# Computed density of states near the Fermi level and substitution energy of selected tin-doped crystals that contain nickel

Below are the density of states near the Fermi level and substitution energy of 6 tin-doped crystals that contain nickel. They were calculated, not measured. The method was r2SCAN, and the program was VASP.

| crystal | crystal structure | defect | DOS within 0.4 eV of the Fermi level (states/eV per atom) | substitution energy (eV) |
|---|---|---|---|---|
| AlNi | CsCl type | Sn-doped, cell of 32 atoms | 0.4 | 3.81 |
| HfNi2Si2 | I4/mmm | Sn-doped, cell of 25 atoms | 0.5 | 2.19 |
| Al3NiCuPt | R3m | Sn-doped, cell of 24 atoms | 0.5 | 0.39 |
| CoNi3MoSi7 | R3m | Sn-doped, cell of 36 atoms | 0.4 | 1.31 |
| CoNiSi2 | Pmc2_1 | Sn-doped, cell of 32 atoms | 0.3 | 1.60 |
| NiPdGe | P4/nmm | Sn-doped, cell of 24 atoms | 0.2 | 0.63 |

In this table, the density of states near the Fermi level does not follow the substitution energy in any clear way. All defects are taken as neutral. Atoms are exchanged with the pure elements.